Unnamed-code calculations with PBEsol give the density of states near the Fermi level, outward shift of the neighbours and defect formation energy listed here for 13 point defects in crystals that contain carbon.

| crystal | crystal structure | defect | DOS within 0.4 eV of the Fermi level (states/eV per atom) | mean outward shift of neighbours (Å) | defect formation energy (eV) |
|---|---|---|---|---|---|
| Zr2SiC | Pmc2_1 | Si vacancy, cell of 31 atoms | 0.396 | 0.115 | 1.6 |
| HfTa4C5 | C2/m | C vacancy (next to 2 Hf and 4 Ta), cell of 29 atoms | 0.299 | 0.079 | 0.8 |
| MgTiCo6C2 | P4/mmm | Ti-on-Co antisite (site 1 of 3), cell of 40 atoms | 0.729 | 0.075 | 1.0 |
| Si4Ge3C | P-42m | Ge-on-Si antisite, −3% biaxial strain in the (001) plane, cell of 32 atoms | 0.133 | 0.057 | 0.3 |
| ZrTaC2 | R-3m | Zr-on-Ta antisite, cell of 28 atoms | 0.268 | 0.049 | −0.3 |
| ZrHfCO | R3m | Zr-on-Hf antisite, cell of 28 atoms | 0.291 | 0.033 | −0.1 |
| Ti4Al2WC3 | R3m | Ti vacancy (site 4 of 4), cell of 39 atoms | 0.389 | 0.026 | 5.5 |
| Zr2CN | P4/mmm | N-on-C antisite, cell of 32 atoms | 0.260 | 0.014 | −1.9 |
| Zr3HfC4 | Pm-3m | Zr-on-Hf antisite, cell of 32 atoms | 0.154 | 0.013 | 0.1 |
| Zr5Al2C3 | R-3m | Al vacancy, cell of 29 atoms | 0.426 | −0.001 | 2.6 |
| Nb2AlC | P6_3/mmc | Nb vacancy, cell of 31 atoms | 0.393 | −0.009 | 4.3 |
| W2C | Pbcn | W vacancy, cell of 23 atoms | 0.444 | −0.068 | 2.2 |
| Si4C | C2/m | Si vacancy (site 2 of 4), cell of 29 atoms | 0.159 | −0.390 | 0.8 |

A higher density of states near the Fermi level is mostly found in crystals whose defect formation energy is higher. The Ti vacancy in Ti4Al2WC3 does not fit this trend. Its defect formation energy is higher than that of the Ti-on-Co antisite in MgTiCo6C2 (5.5 eV against 1.0 eV), yet its density of states near the Fermi level is lower (0.389 states/eV per atom against 0.729 states/eV per atom). The Ge-on-Si antisite in Si4Ge3C is also an exception. Its defect formation energy is higher than that of the Zr-on-Ta antisite in ZrTaC2 (0.3 eV against −0.3 eV), yet its density of states near the Fermi level is lower (0.133 states/eV per atom against 0.268 states/eV per atom). Defect energies are for neutral defects, with atoms exchanged with the pure elements.